We calculated the density of states near the Fermi level, work function and surface energy of 13 films with (110) faces with PBE in Quantum ESPRESSO. The table collects the results.

| crystal | crystal structure | film | DOS within 0.2 eV of the Fermi level (states/eV per atom) | work function (eV) | surface energy (J/m²) |
|---|---|---|---|---|---|
| GaSb(110) | P4/mmm | 11.6 Å | 0.46 | 4.3 | 0.300 |
| LiAl(110) | Fd-3m | 9.0 Å | 0.31 | 4.1 | 0.753 |
| LaAs(110) | rock salt | 10.9 Å | 0.34 | 3.3 | 1.114 |
| Zr2HfN3(110) | I4/mmm | 6.9 Å | 0.36 | 2.2 | 1.397 |
| ScP(110) | rock salt | 11.3 Å | 0.23 | 4.2 | 1.525 |
| ZnCu4(110) | I4/m | 8.2 Å | 0.32 | 4.3 | 1.580 |
| Ta2VC3(110) | I4/mmm | 4.4 Å | 0.46 | 3.5 | 1.661 |
| NiMoSi(110) | half-Heusler | 9.9 Å | 1.08 | 4.8 | 1.743 |
| AlGaCoRu(110) | P4mm | 4.2 Å | 1.54 | 4.7 | 1.992 |
| Fe3Co2Pt(110) | P4/mmm | 5.9 Å | 0.87 | 4.9 | 2.252 |
| Co(110) | fcc | 6.2 Å | 1.21 | 4.5 | 2.476 |
| Ru(110) | fcc | 5.4 Å | 1.45 | 4.6 | 2.803 |
| Mo(110) | bcc | 17.9 Å | 0.78 | 4.6 | 2.920 |

Where the density of states near the Fermi level is higher, the surface energy is mostly higher as well. Compared with ScP(110), GaSb(110) has the higher density of states near the Fermi level (0.46 states/eV per atom against 0.23 states/eV per atom), yet its surface energy is lower, at 0.300 J/m² against 1.525 J/m². Crystals that contain cobalt (3 in the table) average 1.21 states/eV per atom in density of states near the Fermi level, the others 0.58 states/eV per atom.